# Outward shift of the neighbours, density of states near the Fermi level and defect formation energy for a set of point defects in crystals that contain silicon

Using the unnamed code and r2SCAN, we calculated the outward shift of the neighbours, density of states near the Fermi level and defect formation energy of 12 point defects in crystals that contain silicon, and the table that follows lists them for each crystal.

```
crystal    crystal structure                                                defect  mean outward shift of neighbours (Å)  DOS within 0.4 eV of the Fermi level (states/eV per atom)  defect formation energy (eV)
Pt2SiGe               Pmc2_1                          Ge vacancy, cell of 31 atoms                                  -0.1                                                        0.2                           0.6
Co2NiSi6              I4/mmm                          Co vacancy, cell of 35 atoms                                   0.0                                                        0.2                           2.6
NiPtSi2               Pmc2_1                   Si-on-Ni antisite, cell of 32 atoms                                   0.1                                                        0.3                           3.3
CoNi3Si8                R-3m            Ni vacancy (site 1 of 2), cell of 35 atoms                                  -0.1                                                        0.2                           2.8
Nb3WSi8                 Immm            Si vacancy (site 1 of 3), cell of 35 atoms                                   0.0                                                        0.3                           2.9
Nb2Si3C5                Imm2             C vacancy (site 2 of 3), cell of 29 atoms                                  -0.1                                                        0.4                           0.6
Si6GeSnC6                R3m      C-on-Si antisite (site 2 of 6), cell of 42 atoms                                  -0.2                                                        0.1                           3.0
PdPtSiGe              Pmc2_1                          Pd vacancy, cell of 31 atoms                                  -0.1                                                        0.3                           1.7
Ti3NbSi4                Pmmm  Ti vacancy (next to 8 Si and 4 Ti), cell of 31 atoms                                   0.0                                                        0.6                           1.8
WSiGe                   C2/m                           W vacancy, cell of 35 atoms                                   0.0                                                        0.2                           2.3
TaWSi4                  Cmmm                          Ta vacancy, cell of 35 atoms                                  -0.1                                                        0.3                           4.1
ZrSi2                   Cmcm                          Zr vacancy, cell of 29 atoms                                  -0.1                                                        0.2                           2.0
```

Averaged over the 3 crystals that contain tungsten, the defect formation energy comes to 3.1 eV, compared with 2.0 eV for the rest of the table. For this set of crystals, the defect formation energy neither rises nor falls in any recognisable way with the density of states near the Fermi level. The defects are taken to be neutral, with energies given for atoms exchanged with the pure elements.